For 14 crystals that contain arsenic, the volume per atom and minimum direct gap were computed with PBEsol+D3(BJ) using GPAW, and the results are collected in the following table.

| crystal | structure | volume per atom (Å³) | minimum direct gap (eV) |
|---|---|---|---|
| NaAsF6 | R-3 | 13.2 | 5.410 |
| B3AsP2 | P3m1 | 12.0 | 2.592 |
| Al3AsP2 | P3m1 | 20.8 | 2.385 |
| Ga6AsP5 | Pmm2 | 20.5 | 1.381 |
| Al2Ga2AsP3 | Amm2 | 20.6 | 1.375 |
| Al2AsP | P-4m2 | 21.2 | 1.290 |
| Ga3AsP2 | P3m1 | 20.9 | 1.287 |
| B2AsP | P-4m2 | 12.3 | 1.211 |
| Mg3As2 | P-3m1 | 20.1 | 1.109 |
| SrPbAsBr | Pmm2 | 40.3 | 1.074 |
| Al4SbAsP2 | Amm2 | 22.5 | 0.522 |
| AlHgAsSe | R3m | 24.8 | 0.360 |
| In3AsP2 | P3m1 | 25.4 | 0.319 |
| GaIn2AsP2 | P3m1 | 23.9 | 0.172 |

Of the crystals listed, SrPbAsBr has the largest volume per atom, 40.3 Å³, and B3AsP2 has the smallest volume per atom, 12.0 Å³. When the crystals are compared in pairs, the one with the larger minimum direct gap usually has the smaller volume per atom. This does not hold for Al3AsP2 compared with B2AsP. With a larger minimum direct gap, 2.385 eV versus 1.211 eV, Al3AsP2 nonetheless has a larger volume per atom, 20.8 Å³ versus 12.3 Å³. In B3AsP2 12.0 Å³, Al3AsP2 20.8 Å³, Ga3AsP2 20.9 Å³, In3AsP2 25.4 Å³, where one element is exchanged for successive members of the same group, the volume per atom grows from each compound to the next.